**Point defects in crystals that contain carbon: change in volume per atom and distance to the site's neighbours**

This section reports the change in volume per atom and distance to the site's neighbours of 8 point defects in crystals that contain carbon. The values were computed at the HISS level using the unnamed code.

```json
[
  {"crystal": "Sc2C", "crystal structure": "CdI2 type", "defect": "P-doped, cell of 27 atoms", "change in volume (%)": 3.142, "mean distance to neighbours (Å)": 2.50},
  {"crystal": "HfC", "crystal structure": "rock salt", "defect": "Na-doped, cell of 32 atoms", "change in volume (%)": 0.779, "mean distance to neighbours (Å)": 2.44},
  {"crystal": "ZrHf2C2", "crystal structure": "R-3m", "defect": "Nb-doped, cell of 35 atoms", "change in volume (%)": -1.110, "mean distance to neighbours (Å)": 2.32},
  {"crystal": "Ti2AlC", "crystal structure": "P6_3/mmc", "defect": "Hf-doped, cell of 32 atoms", "change in volume (%)": 1.431, "mean distance to neighbours (Å)": 2.20},
  {"crystal": "Mg2C", "crystal structure": "antifluorite", "defect": "Ge-doped, cell of 48 atoms", "change in volume (%)": -0.466, "mean distance to neighbours (Å)": 2.15},
  {"crystal": "Mo2C", "crystal structure": "P-31m", "defect": "N-doped, cell of 27 atoms", "change in volume (%)": -0.231, "mean distance to neighbours (Å)": 2.08},
  {"crystal": "SiC", "crystal structure": "P6_3mc", "defect": "4.17% Mo", "change in volume (%)": 1.613, "mean distance to neighbours (Å)": 2.01},
  {"crystal": "YC2", "crystal structure": "I4/mmm", "defect": "Ge-doped, cell of 24 atoms", "change in volume (%)": 3.545, "mean distance to neighbours (Å)": 1.79}
]
```

There is no discernible relation between the change in volume per atom and the distance to the site's neighbours in these data. The change in volume per atom ranges from -1.110 % for Nb-doped ZrHf2C2 to 3.545 % for Ge-doped YC2.